For 9 crystals that contain tellurium, minimum optical phonon frequency, longitudinal speed of sound, Young's modulus and mean nearest-neighbour distance were calculated with Stillinger-Weber, using LAMMPS 22 Jul 2025. The results are tabulated below.

| crystal | structure | min. optical phonon at Γ (cm⁻¹) | longitudinal speed of sound (km/s) | Young's modulus (GPa) | mean nearest-neighbour distance (Å) |
|---|---|---|---|---|---|
| Zn4TeS3 | P3m1 | 55.1 | 5.84 | 96.7 | 2.383 |
| Zn2TeSe | R3m | 76.2 | 4.72 | 86.2 | 2.510 |
| Zn2Cd2TeSe3 | Fmm2 | 99.1 | 4.22 | 77.2 | 2.540 |
| ZnCdTe2 | R3m | 54.0 | 3.61 | 53.6 | 2.680 |
| Zn3HgTe4 | P3m1 | 31.6 | 3.42 | 49.4 | 2.656 |
| Hg3TeSeS | Imm2 | 49.5 | 3.03 | 46.2 | 2.621 |
| Hg2TeSe | R3m | 41.2 | 2.88 | 43.2 | 2.677 |
| Hg5Te3Se2 | Cm | 41.6 | 2.86 | 42.5 | 2.700 |
| CdTe | P6_422 | 22.4 | 3.01 | 24.2 | 2.891 |

The highest longitudinal speed of sound in the table belongs to Zn4TeS3 (5.84 km/s), the lowest to Hg5Te3Se2 (2.86 km/s). As a rule, the longitudinal speed of sound is higher in crystals whose Young's modulus is higher. Hg2TeSe and CdTe break the pattern. Young's modulus: 43.2 GPa for Hg2TeSe, 24.2 GPa for CdTe. Longitudinal speed of sound: 2.88 km/s for Hg2TeSe, 3.01 km/s for CdTe, so the longitudinal speed of sound of Hg2TeSe is lower.